Maximum shift of a host atom and defect formation energy of carbon interstitials

The table below lists the maximum shift of a host atom and defect formation energy of 9 carbon interstitials, all calculated with r2SCAN in the unnamed plane-wave code.

| crystal | crystal structure | defect | max. shift of a host atom (Å) | defect formation energy (eV) |
|---|---|---|---|---|
| Ti7WC4 | R3m | C interstitial, cell of 25 atoms | 0.1 | −2.4 |
| Zr3C2 | R-3c | C interstitial, cell of 31 atoms | 0.1 | −1.8 |
| W2C | Pbcn | C interstitial, cell of 25 atoms | 0.2 | 1.8 |
| ZrTi3Mo4Si8 | C2 | C interstitial, cell of 33 atoms | 0.2 | 0.9 |
| RuSi | CsCl type | C interstitial, cell of 33 atoms | 0.3 | 3.9 |
| CaMgSi2Ge2 | R3m | C interstitial, cell of 25 atoms | 0.7 | 1.8 |
| Si2GeSnC2 | I-4m2 | C interstitial, cell of 55 atoms | 0.7 | 2.6 |
| LuYB4C4 | P4/m | C interstitial, cell of 41 atoms | 0.8 | 3.1 |
| Si5C3 | P3m1 | C interstitial, cell of 33 atoms | 1.0 | 2.0 |

The highest defect formation energy in the table belongs to the C interstitial in RuSi (3.9 eV), and the lowest to the C interstitial in Ti7WC4 (−2.4 eV). Crystals with a higher defect formation energy tend to have a larger maximum shift of a host atom as well, although the trend is not without exceptions. The C interstitial in RuSi and the C interstitial in Si5C3 run counter to this tendency. The C interstitial in RuSi has the higher defect formation energy of the two, 3.9 eV against 2.0 eV, but a smaller maximum shift of a host atom, 0.3 Å against 1.0 Å. Each defect is neutral, and its energy is stated for atoms exchanged with the pure elements.